UPET calculations at the PET-MAD-S 1.6 level gave the volume per atom and density of 16 crystals of space group P4/mmm shown in the table. Unlike the other columns, the mean atomic mass is not calculated but taken from the formula.

```
crystal     mean atomic mass (u)  volume per atom (Å³)  density (g/cm³)
Cs2AgSbI6                  125.7                  44.0              4.7
NaPb                       115.1                  27.7              6.9
CaLa                        89.5                  38.9              3.8
Ga2Ag                       82.4                  17.9              7.6
GaAs                        72.3                  19.8              6.1
AlIn                        70.9                  20.8              5.7
CrNi2Mo                     66.3                  11.8              9.3
WMoSi4                      65.4                  13.3              8.2
Ba2NbSnO6                   58.2                  14.0              6.9
SrNb2PbO6                   57.7                  13.3              7.2
NbRuN2                      55.5                  10.3              9.0
TiTaAl6                     48.8                  15.6              5.2
ZrHfH4                      45.6                   9.0              8.4
Al8NiCuMo2                  44.2                  17.2              4.3
Mg2SeS                      39.9                  19.1              3.5
CaCdF4                      38.1                  13.2              4.8
```

For most crystals in the table, a higher density corresponds to a smaller volume per atom. Ga2Ag has a higher density than CaCdF4 (7.6 g/cm³ against 4.8 g/cm³), but its volume per atom is larger (17.9 Å³ against 13.2 Å³). Density is mean atomic mass over volume per atom. For Ga2Ag the volume per atom is larger than for CaCdF4, but its mean atomic mass, 82.4 u against 38.1 u, is larger by a greater factor, so Ga2Ag is the denser crystal.